**Calculated density of states near the Fermi level and density for crystals that contain nitrogen**

Table of density of states near the Fermi level and density, calculated with PBE in VASP, covering 6 crystals that contain nitrogen. Mean atomic mass comes straight from the formula, not from the calculations.

| crystal | structure | mean atomic mass (u) | DOS within 0.2 eV of the Fermi level (states/eV per atom) | density (g/cm³) |
|---|---|---|---|---|
| CoNi3N | R3m | 50 | 1.102 | 7.74 |
| SrGaNO2 | P4/mmm | 41 | 1.054 | 5.32 |
| Ir2N | P6_3/mmc | 133 | 0.956 | 18.21 |
| Zr2NbN3 | P-6m2 | 53 | 0.589 | 7.39 |
| Hf2VN3 | I4/mmm | 75 | 0.437 | 11.32 |
| Zr2NCl | P-6m2 | 58 | 0.370 | 6.33 |

Of all entries, Ir2N shows the highest density (18.21 g/cm³) and SrGaNO2 the lowest (5.32 g/cm³). On the whole, crystals with a higher density also have a higher mean atomic mass, though not without exception. CoNi3N goes against this: its density is higher than that of Zr2NCl (7.74 g/cm³ against 6.33 g/cm³), yet its mean atomic mass of 50 u is lower than the 58 u of Zr2NCl. Zr2NCl is the less dense of the two even though its atoms are heavier. The reason is that they take up more room: 15.2 Å³ per atom against 10.7 Å³ for CoNi3N.